Calculated formation energy, electronic permittivity, density and static permittivity for a set of crystals that contain nitrogen

I calculated the formation energy, electronic permittivity, density and static permittivity of 10 crystals that contain nitrogen with PBEsol in the unnamed code. The results are in the table.

```
crystal	formation energy (eV/atom)	electronic relative permittivity	density (g/cm³)	static relative permittivity
GaInC3N6 (R3c)	-0.003	4.39	3.611	11.0
ScGa5N6 (P3m1)	-0.743	6.17	5.585	11.2
Ti2N2O (Cmc2_1)	-1.872	6.01	2.858	11.8
Zr2HfSi3N8 (Pm)	-1.117	6.32	5.060	12.0
Zr2Si3GeN8 (Pm)	-1.022	5.86	4.203	13.4
Sc6AsN5 (P31m)	-1.626	7.95	3.716	15.7
Zn2CdC3N6 (C2/m)	0.009	4.90	4.459	16.1
Th2SeN2 (I4/mmm)	-1.953	9.08	9.573	42.5
Sc3In2N5 (C2/m)	-1.132	9.32	6.160	44.0
Y2ScInN4 (C2/m)	-1.358	9.50	6.251	49.3
```

- Th2SeN2 has the highest density in the table (9.573 g/cm³). The lowest density belongs to Ti2N2O (2.858 g/cm³).
- There is a tendency for the electronic permittivity to be higher in crystals whose density is higher.
- Not every pair follows the tendency. ScGa5N6 has a higher density than Sc6AsN5 (5.585 g/cm³ against 3.716 g/cm³), yet its electronic permittivity of 6.17 is lower than the 7.95 of Sc6AsN5.
- A further exception is Zn2CdC3N6 compared with Ti2N2O. Zn2CdC3N6 has the higher density (4.459 g/cm³ versus 2.858 g/cm³), while its electronic permittivity of 4.90 is lower than that of Ti2N2O, which is 6.01.